### Densities of states near the Fermi level for crystals that contain indium

Calculated values of densities of states near the Fermi level for 10 crystals that contain indium follow. Method: LDA. Program: PySCF. The crystal structures were relaxed beforehand with PBE+D3(BJ). The mean atomic mass is not a calculated result. It follows from the formula.

```
crystal,DOS within 0.2 eV of the Fermi level (states/eV per atom),mean atomic mass (u)
InS (rock salt),0.490,73.4
InS (P6_3/mmc),0.476,73.4
VInP2I2 (P-6m2),0.458,80.3
In2SbBr (P-6m2),0.430,107.8
InS (NiAs type),0.333,73.4
In2Te3 (R-3m),0.290,122.5
InHgSeS (P-6m2),0.262,106.6
InCuSeS (P3m1),0.194,72.3
InAuSeS (P3m1),0.161,105.7
Ga3InTe4 (P3m1),0.027,104.3
```

The mean atomic mass and the density of states near the Fermi level show no consistent connection here. The highest density of states near the Fermi level belongs to InS (rock salt), at 0.490 states/eV per atom. The lowest density of states near the Fermi level belongs to Ga3InTe4, at 0.027 states/eV per atom. The 3 crystals that contain selenium have a mean density of states near the Fermi level of 0.206 states/eV per atom, the others one of 0.358 states/eV per atom.